# Computed product of resistivity and mean free path, Fermi velocity and Drude plasma energy of crystals of space group I4/mmm

Calculations with PBE in VASP gave product of resistivity and mean free path, Fermi velocity and Drude plasma energy for 14 crystals of space group I4/mmm. The table collects the results. The mean atomic mass is taken from the formula, not from the calculations.

| crystal | mean atomic mass (u) | resistivity × mean free path (×10⁻¹⁶ Ω m²) | mean Fermi velocity (×10⁵ m/s) | Drude plasma energy (eV) |
|---|---|---|---|---|
| VNi3 | 56.76 | 12.1 | 2.634 | 3.7 |
| NiCuIr2 | 126.67 | 5.9 | 2.706 | 5.3 |
| VPd3 | 92.55 | 11.1 | 2.851 | 4.1 |
| Hf2Zn | 140.79 | 12.4 | 3.897 | 4.2 |
| TiAl2W | 71.42 | 12.5 | 4.292 | 4.5 |
| Hf2Pd | 154.47 | 12.3 | 4.467 | 4.6 |
| ScCu2 | 57.35 | 13.7 | 4.955 | 4.6 |
| ScAg2 | 86.90 | 16.2 | 5.032 | 4.3 |
| NiCu3 | 62.33 | 8.5 | 5.563 | 5.9 |
| ScAu2 | 146.30 | 16.2 | 5.649 | 4.5 |
| WMo2 | 125.25 | 6.9 | 6.952 | 7.9 |
| Ag2Pt | 136.94 | 9.2 | 8.082 | 7.0 |
| TaAs2 | 110.26 | 7.6 | 8.829 | 8.1 |
| Al3Cu | 36.12 | 6.3 | 12.792 | 10.4 |

Where the Drude plasma energy is higher, the product of resistivity and mean free path is usually smaller. The tendency fails for ScCu2 and VPd3. The Drude plasma energy is 4.6 eV for ScCu2 and 4.1 eV for VPd3. The product of resistivity and mean free path is 13.7 ×10⁻¹⁶ Ω m² for ScCu2 and 11.1 ×10⁻¹⁶ Ω m² for VPd3, so that of ScCu2 is larger. Averaged over the 3 crystals that contain scandium, the product of resistivity and mean free path is 15.4 ×10⁻¹⁶ Ω m². Averaged over the others, it is 9.5 ×10⁻¹⁶ Ω m².